# Crystals of space group P-43m that contain bromine and their formation energy and lattice parameter a

Here we collect 6 crystals of space group P-43m that contain bromine. For each one the table gives the formation energy and lattice parameter a, calculated with PET-MAD-S 1.6 using UPET 0.3.1.

```
crystal   formation energy (eV/atom)  a (Å)
Cu4IBr3                      -0.3914   5.75
Cu3AgBr4                     -0.4376   5.79
Cu4I3Br                      -0.3332   5.93
Ag4BrCl3                     -0.5696   6.06
CuAg3Br4                     -0.4883   6.09
Ag4Br3Cl                     -0.5293   6.18
```

The lattice parameter a ranges from 5.75 Å for Cu4IBr3 up to 6.18 Å for Ag4Br3Cl. On the whole, a larger lattice parameter a goes with a lower formation energy in this table. Expect some exceptions. Not every pair follows this. For Cu4I3Br the lattice parameter a is 5.93 Å and the formation energy is -0.3332 eV/atom. For Cu4IBr3 they are 5.75 Å and -0.3914 eV/atom. So the larger lattice parameter a here comes with the higher formation energy.